The table below lists the maximum atomic spin moment and gap between filled and empty levels of 17 point defects in crystals that contain barium, as calculated with HSE06@PBE in GPAW 26.7.0. All crystal structures had been relaxed with r2SCAN before the present calculations were made.

```
crystal        crystal structure                                      defect  max. spin moment of an atom (μB)  gap between filled and empty levels (eV)
BaBrF                     P4/nmm                  Se-doped, cell of 24 atoms                             0.344                                       1.5
BaClF                     P4/nmm                                       25% O                             0.468                                       2.7
BaSrHf2O6                   Cmmm            O interstitial, cell of 31 atoms                             0.703                                       2.7
BaCl2                       Pnma  Cl vacancy (3-fold site), cell of 23 atoms                             0.019                                       0.9
BaSi6N8                     Imm2                                     12.5% C                             0.184                                       1.0
BaIF                      P4/nmm                 I vacancy, cell of 23 atoms                             0.014                                       0.7
Ba2ZnGe2O7               P-42_1m                  Sb-doped, cell of 24 atoms                             0.143                                       1.5
BaSnO3          cubic perovskite                                      25% Au                             0.448                                       1.5
BaSrO2                     P-6m2                   N-doped, cell of 36 atoms                             0.263                                       2.2
Ba2TlPCl2                  P-6m2         Tl-on-Ba antisite, cell of 24 atoms                             0.059                                       0.5
BaBr2                       Pnma                  Se-doped, cell of 24 atoms                             0.345                                       1.7
BaO2                      I4/mmm                   Y-doped, cell of 24 atoms                             0.333                                       3.0
Ba3SrH6Se12N2                P-6                   P-doped, cell of 24 atoms                             0.315                                       0.9
BaLiF3          cubic perovskite                 F vacancy, cell of 39 atoms                             0.023                                       1.4
Ba2SrWO6                     R-3          W-on-Ba antisite, cell of 30 atoms                             1.238                                       1.4
Ba3SrMo4O16                   P1  Mo vacancy (site 3 of 4), cell of 23 atoms                             0.505                                       2.7
BaI2                       P-62m            I interstitial, cell of 28 atoms                             0.233                                       1.0
```

At 1.238 μB, the maximum atomic spin moment of the W-on-Ba antisite in Ba2SrWO6 is the largest in this set. That of the I vacancy in BaIF, at 0.014 μB, is the smallest. A tendency is apparent: where the maximum atomic spin moment is larger, the gap between filled and empty levels is usually larger as well.

This does not hold for the W-on-Ba antisite in Ba2SrWO6 and Y-doped BaO2. The maximum atomic spin moment is 1.238 μB for the W-on-Ba antisite in Ba2SrWO6 and 0.333 μB for Y-doped BaO2, whereas the gap between filled and empty levels is 1.4 eV for the W-on-Ba antisite in Ba2SrWO6 and 3.0 eV for Y-doped BaO2, so that the gap between filled and empty levels of the W-on-Ba antisite in Ba2SrWO6 is smaller. Another case of this kind is found in P-doped Ba3SrH6Se12N2 and Sb-doped Ba2ZnGe2O7. The maximum atomic spin moment of P-doped Ba3SrH6Se12N2, 0.315 μB, is larger than that of Sb-doped Ba2ZnGe2O7, 0.143 μB. Nevertheless, the gap between filled and empty levels of P-doped Ba3SrH6Se12N2 (0.9 eV) is smaller than that of Sb-doped Ba2ZnGe2O7 (1.5 eV). The 5 crystals that contain strontium have a mean maximum atomic spin moment of 0.605 μB, compared with 0.218 μB for the remaining crystals.